Formation energy, density and mean nearest-neighbour distance for a set of crystals of space group R3

This table gives the formation energy, density and mean nearest-neighbour distance for 20 crystals of space group R3. The values come from calculations with PBE, done in GPAW 26.7.0. The column with the mean atomic mass is not a computed result. It is derived from the formula.

<table>
<tr><th>crystal</th><th>mean atomic mass (u)</th><th>formation energy (eV/atom)</th><th>density (g/cm³)</th><th>mean nearest-neighbour distance (Å)</th></tr>
<tr><td>Si4GeSn3</td><td>67.64</td><td>0.28</td><td>4.8</td><td>2.506</td></tr>
<tr><td>Si3C3N8</td><td>16.60</td><td>-0.06</td><td>3.0</td><td>1.449</td></tr>
<tr><td>Ta3ZnMo3Ge</td><td>121.09</td><td>-0.10</td><td>12.4</td><td>2.587</td></tr>
<tr><td>Ta3V3GaGe</td><td>104.75</td><td>-0.16</td><td>11.1</td><td>2.563</td></tr>
<tr><td>Nb3V3GaGe</td><td>71.74</td><td>-0.21</td><td>7.7</td><td>2.542</td></tr>
<tr><td>Zn2GeSnS6</td><td>51.45</td><td>-0.33</td><td>4.3</td><td>2.437</td></tr>
<tr><td>AlGa5As6</td><td>68.76</td><td>-0.36</td><td>4.8</td><td>2.490</td></tr>
<tr><td>Al8AsP7</td><td>31.72</td><td>-0.45</td><td>2.7</td><td>2.349</td></tr>
<tr><td>Co3IrSi3Ge</td><td>65.74</td><td>-0.46</td><td>9.1</td><td>2.366</td></tr>
<tr><td>Co3PdSi4</td><td>49.44</td><td>-0.47</td><td>7.0</td><td>2.356</td></tr>
<tr><td>Ru4Si3Ge</td><td>70.15</td><td>-0.51</td><td>8.5</td><td>2.416</td></tr>
<tr><td>TaMnMoP3</td><td>70.79</td><td>-0.59</td><td>8.2</td><td>2.419</td></tr>
<tr><td>Co3RhSi4</td><td>49.01</td><td>-0.60</td><td>7.0</td><td>2.348</td></tr>
<tr><td>Mn2NiSnO6</td><td>38.33</td><td>-1.32</td><td>5.9</td><td>1.996</td></tr>
<tr><td>SrMnFeBiO6</td><td>50.34</td><td>-1.71</td><td>6.9</td><td>2.050</td></tr>
<tr><td>MgCdSn2O6</td><td>47.01</td><td>-1.74</td><td>6.3</td><td>2.087</td></tr>
<tr><td>ScFeBi2O6</td><td>61.48</td><td>-1.75</td><td>7.5</td><td>2.071</td></tr>
<tr><td>Y2AlInO6</td><td>41.56</td><td>-2.83</td><td>5.5</td><td>2.042</td></tr>
<tr><td>La2LuAlO6</td><td>57.58</td><td>-3.17</td><td>6.7</td><td>2.087</td></tr>
<tr><td>LaYScAlO6</td><td>39.57</td><td>-3.36</td><td>5.5</td><td>2.030</td></tr>
</table>

The formation energy of Si4GeSn3 is 0.28 eV/atom, the highest in the table. The formation energy of LaYScAlO6 is -3.36 eV/atom, the lowest. The formation energy and the mean nearest-neighbour distance tend to rise together. Where the formation energy is higher, the mean nearest-neighbour distance is mostly larger too.

Compare Si3C3N8 with TaMnMoP3. The formation energy is higher for Si3C3N8 (-0.06 eV/atom) than for TaMnMoP3 (-0.59 eV/atom). Still, the mean nearest-neighbour distance of Si3C3N8 is smaller, at 1.449 Å against 2.419 Å. Mn2NiSnO6 and La2LuAlO6 also depart from the trend. With -1.32 eV/atom, Mn2NiSnO6 has a higher formation energy than La2LuAlO6, which has -3.17 eV/atom. The mean nearest-neighbour distance of Mn2NiSnO6 (1.996 Å) is still smaller than the mean nearest-neighbour distance of La2LuAlO6 (2.087 Å).

A calculated crystal is not necessarily one that can be made. These calculations do not decide this. Some of the crystals here are known only on paper.